Survey of outward shift of the neighbours, defect formation energy and maximum shift of a host atom across point defects in crystals that contain lithium

For each of 11 point defects in crystals that contain lithium, the outward shift of the neighbours, defect formation energy and maximum shift of a host atom given in the table were obtained from r2SCAN calculations carried out with VASP.

```
crystal     crystal structure                                             defect  mean outward shift of neighbours (Å)  defect formation energy (eV)  max. shift of a host atom (Å)
CaLiN                    Pnma                Ca-on-Li antisite, cell of 24 atoms                                   0.1                           2.1                          0.191
LiCu3                  I4/mmm  Li-on-Cu antisite (site 1 of 2), cell of 32 atoms                                   0.0                           0.0                          0.041
LiHO                        –                Li vacancy, sheet, cell of 23 atoms                                   0.2                           5.5                          0.186
LiInTe2                 I-42d                Li-on-In antisite, cell of 32 atoms                                   0.0                           1.6                          0.076
LiNbO2               P6_3/mmc                        O vacancy, cell of 31 atoms                                   0.0                           6.1                          0.075
LiO                  P6_3/mmc                        O vacancy, cell of 31 atoms                                  -0.2                          -2.2                          0.168
Li2CdAu               Heusler                Cd-on-Au antisite, cell of 32 atoms                                   0.1                           0.9                          0.067
Li6VCl8                 Fm-3m         Cl vacancy (6-fold site), cell of 29 atoms                                   0.0                           5.1                          0.032
Li3MgAl4                P-4m2                       Mg vacancy, cell of 31 atoms                                  -0.2                          -0.4                          0.519
CaLi2ZrAs4               P4mm                As-on-Li antisite, cell of 32 atoms                                   0.1                           1.6                          0.148
LiBO2                  P2_1/c          O vacancy (3-fold site), cell of 31 atoms                                  -0.3                           6.3                          0.631
```

The defect formation energy ranges from -2.2 eV for the O vacancy in LiO to 6.3 eV for the O vacancy in LiBO2. For the crystals listed, defect formation energy and outward shift of the neighbours appear to be unrelated, at least in any clear way. Defect energies are given for neutral defects, taking the pure elements as the source and sink of exchanged atoms.